**Calculated band gap, ionisation energy and electron affinity of films with (010) faces that contain selenium**

The table below lists the band gap, ionisation energy and electron affinity of 12 films with (010) faces that contain selenium, as calculated with HSE06 in VASP. The structures used here are those obtained from a previous relaxation with PBE.

```
crystal           crystal structure                    film  band gap (eV)  ionisation energy (eV)  electron affinity (eV)
Si4SeO7(010)                      –  9 Å, Se at the surface            1.7                     6.3                     4.6
GeSe2(010)                     Fdd2                  22.1 Å            2.0                     6.4                     4.4
Ge3TeSeS(010)                    Cm                   6.0 Å            1.3                     5.4                     4.1
BiSeI(010)                     Pnma                   6.3 Å            2.1                     6.1                     3.9
Pb6SeS5(010)                   C2/m                  19.2 Å            0.8                     4.7                     3.9
Cd3TeSeS(010)                    Cm                   8.8 Å            2.3                     6.2                     3.9
Sb2Te2Se(010)                    Cm                   8.4 Å            1.4                     5.3                     3.9
Sc2GeTe2Se2(010)               Imm2                   8.7 Å            1.4                     5.3                     3.8
Cd5Te3Se2(010)                   Cm                   6.9 Å            2.2                     6.0                     3.7
Sc2GeTe3Se(010)                Imm2                   8.8 Å            1.2                     5.0                     3.7
Sc2Se3(010)                    Pnma                   3.8 Å            3.1                     6.8                     3.7
Si2SeC2O7(010)                    –  8 Å, Se at the surface            3.6                     6.8                     3.2
```

Crystals with a larger band gap tend, on the whole, to have a higher ionisation energy as well. One departure concerns Cd5Te3Se2(010) and Si4SeO7(010). With a band gap of 2.2 eV, Cd5Te3Se2(010) exceeds Si4SeO7(010) (1.7 eV), while its ionisation energy, at 6.0 eV, is lower than that of Si4SeO7(010), at 6.3 eV. The band gap ranges from 0.8 eV for Pb6SeS5(010) to 3.6 eV for Si2SeC2O7(010).